### Table of films with (110) faces with their computed density of states near the Fermi level and work function

What you see in the table are the density of states near the Fermi level and work function of 8 films with (110) faces, calculated with r2SCAN using VASP. The geometry of each crystal comes from an earlier relaxation with PBE.

| crystal | crystal structure | film | DOS within 0.2 eV of the Fermi level (states/eV per atom) | work function (eV) |
|---|---|---|---|---|
| NbAlCo2(110) | P4/mmm | 4.0 Å | 0.97 | 4.22 |
| LiPd2Sb(110) | Heusler | 11.3 Å | 0.40 | 4.27 |
| PdSn4(110) | Ccce | 8.6 Å | 0.43 | 4.31 |
| Nb(110) | bcc | 11.7 Å | 1.37 | 4.62 |
| TaNi2(110) | – | 11 Å, Ni at the surface | 0.54 | 4.81 |
| Fe3Co2Pt(110) | P4/mmm | 3.9 Å | 0.62 | 4.83 |
| AlNi(110) | CsCl type | 12.3 Å | 0.48 | 4.87 |
| Al2PtRh(110) | P4/mmm | 4.4 Å | 0.50 | 4.96 |

The work function is largest for Al2PtRh(110) (4.96 eV) and smallest for NbAlCo2(110) (4.22 eV). Sorting by density of states near the Fermi level tells you little about the work function. The two don't follow each other in any obvious way in this set.